The values in the table were not taken from experiment but calculated with PBE in VASP: they gave the net spin moment per atom and formation energy of 9 crystals of space group P31m.

| crystal | net moment per atom (μB) | formation energy (eV/atom) |
|---|---|---|
| Zn5CuO6 | 0.083 | -1.228 |
| NiAg9Sn3 | 0.000 | 0.015 |
| V5Mn5Si6 | 0.438 | -0.448 |
| FeCo3Ni3Pd5 | 1.007 | 0.050 |
| Nb5Mn5Si6 | 0.580 | -0.426 |
| NiCu3Pt2Ir3 | 0.189 | 0.036 |
| Li17Ni3Sn6 | 0.000 | -0.321 |
| Ni2Cu3PtIr3 | 0.240 | 0.036 |
| TiMn2Pd3 | 0.779 | -0.310 |

In this table, the net spin moment per atom and the formation energy showed no clear relation to each other. Taking only the 3 crystals that contain manganese, we obtained a mean net spin moment per atom of 0.599 μB, compared with 0.253 μB for all others.